The table below holds calculated values of density of states near the Fermi level and work function for 7 sheets that contain niobium. All of them come from vdW-DF-C09 runs in SIESTA 5.4.2. The calculations start from structures already relaxed with PBE+D3(BJ).

```
crystal	form	DOS within 0.2 eV of the Fermi level (states/eV per atom)	work function (eV)
NbSe2	2 layers	0.910	5.750
NbMoS4	3 layers	0.505	6.216
NbWSeS3	2 layers	0.559	5.958
ScNbSe2S2	2 layers	0.176	5.838
NbS2	single layer	0.866	6.150
Nb2CS2	3 layers	0.302	5.548
NbWMoS6	2 layers	0.375	6.028
```

The density of states near the Fermi level and the work function show no clear relation in this table. The density of states near the Fermi level peaks at 0.910 states/eV per atom for NbSe2 and bottoms out at 0.176 states/eV per atom for ScNbSe2S2.